**Crystals of space group Fm-3m that contain oxygen: lattice parameter a, minimum direct gap and effective electron mass**

This table covers 11 crystals of space group Fm-3m that contain oxygen. It shows lattice parameter a, minimum direct gap and effective electron mass. These were computed with TPSS, using VASP. Note on the mass column: it is taken from the formula, not from the calculations.

```
crystal,a (Å),minimum direct gap (eV),mean atomic mass (u),electron mass (mₑ)
HfTiPb2O6,8.0610,2.54,74,0.801
Ca2ScTaO6,8.0581,3.27,40,0.551
BaSrZr2O6,8.3777,3.36,50,0.498
MgSn2TeO6,7.9483,2.25,49,0.487
MgPb2TeO6,7.9844,2.69,66,0.469
Sr2MgTeO6,7.9669,2.55,42,0.358
ScTaGe2O6,8.0311,1.66,47,0.278
Mg2HfTiO6,7.8895,1.23,37,0.275
HfTiGe2O6,7.9376,1.79,47,0.274
ScTaPb2O6,8.1666,2.59,74,0.268
HfTiSn2O6,8.0414,1.79,56,0.238
```

Lattice parameter a and minimum direct gap tend to go together. Where the lattice parameter a is larger, the minimum direct gap is usually larger too. The tendency does not hold for HfTiPb2O6 and MgPb2TeO6. The lattice parameter a is 8.0610 Å for HfTiPb2O6 and 7.9844 Å for MgPb2TeO6. The minimum direct gap is 2.54 eV for HfTiPb2O6 and 2.69 eV for MgPb2TeO6, so smaller for HfTiPb2O6. The largest lattice parameter a in the table belongs to BaSrZr2O6. The smallest belongs to Mg2HfTiO6.